# Crystals that contain sulfur, with calculated isotopically pure lattice thermal conductivity at 300 K and Young's modulus

Here you will find 6 crystals that contain sulfur, each with its isotopically pure lattice thermal conductivity at 300 K and Young's modulus. None of these values are measured. They come from PBEsol calculations run in VASP.

```
crystal,"lattice thermal conductivity at 300 K, single isotopes (W/(m K))",Young's modulus (GPa)
Al2S3 (R-3c),11,142
Mg2SeS (R-3m),6,120
SrCaS2 (P4/mmm),11,92
Zn3HgS4 (P-43m),6,73
SnS2 (I-42d),1,18
Cd2HgS3 (Imm2),2,46
```

As a rule, the Young's modulus is higher where the isotopically pure lattice thermal conductivity at 300 K is higher. This is a tendency, not a strict law. SrCaS2 and Mg2SeS are an example where the tendency fails: the isotopically pure lattice thermal conductivity at 300 K of SrCaS2 is higher (11 W/(m K) against 6 W/(m K)), and still its Young's modulus, 92 GPa, is lower than the 120 GPa found for Mg2SeS.